The following table gives the elastic constant C12, volume per atom and shear modulus for 21 crystals that contain aluminium. These values come from MACE-MPA-0 calculations carried out in MACE. No calculation enters the mean atomic mass, which is fixed by the chemical formula.

| crystal | structure | C12 (GPa) | volume per atom (Å³) | mean atomic mass (u) | shear modulus (GPa) |
|---|---|---|---|---|---|
| CaAlCd | P-62m | 17.64 | 24.215 | 59.82 | 25.3 |
| AlGa3In4P8 | P3m1 | 57.05 | 23.711 | 58.95 | 34.5 |
| Al3In3AsP5 | P3m1 | 60.35 | 23.960 | 54.60 | 34.3 |
| Al4Ga4As3PN4 | R3m | 68.00 | 16.532 | 43.66 | 32.8 |
| YAlN2 | P4/mmm | 68.71 | 12.304 | 35.98 | 111.4 |
| Al3CoCu3 | R3m | 83.20 | 12.937 | 47.22 | 43.9 |
| Sc2AlInN4 | P-4m2 | 89.69 | 13.791 | 35.97 | 46.5 |
| AlGaIn6N8 | P3m1 | 96.63 | 14.716 | 56.11 | 60.8 |
| Zn2AlCu5 | I4/mmm | 100.20 | 12.746 | 59.43 | 39.7 |
| TiAlCo | I4mm | 103.12 | 13.883 | 44.59 | 52.7 |
| Al2CO | I-42d | 125.51 | 11.477 | 20.49 | 84.3 |
| Al4CoPtRh2 | P4/mmm | 130.56 | 13.336 | 70.97 | 73.2 |
| ScAlN2 | R-3m | 137.65 | 9.981 | 24.99 | 135.7 |
| V3AlC2 | P6_3/mmc | 140.31 | 10.937 | 33.97 | 131.6 |
| HfAl2PbO6 | P4/mmm | 143.17 | 10.537 | 53.56 | 102.3 |
| Al2CoNi2 | I4/mmm | 146.14 | 11.590 | 46.06 | 75.8 |
| TiAlCo4 | F-43m | 155.56 | 12.149 | 51.76 | 72.0 |
| TaAlPt2 | P4/mmm | 177.61 | 15.251 | 149.52 | 83.3 |
| TaAl2Co | I-4m2 | 184.64 | 14.539 | 73.46 | 45.9 |
| AlFe2W | Heusler | 193.60 | 12.421 | 80.63 | 105.4 |
| ScAlGa2O6 | P-6m2 | 202.31 | 10.912 | 30.74 | 56.7 |

The shear modulus mostly decreases as the volume per atom increases. The trend does not hold for TaAlPt2 and Zn2AlCu5. Although the volume per atom of TaAlPt2 is larger (15.251 Å³ compared with 12.746 Å³), its shear modulus is higher, at 83.3 GPa against 39.7 GPa. A second exception is found for AlFe2W and ScAlGa2O6. AlFe2W has the larger volume per atom of the two (12.421 Å³ against 10.912 Å³), yet its shear modulus is higher than that of ScAlGa2O6 (105.4 GPa against 56.7 GPa).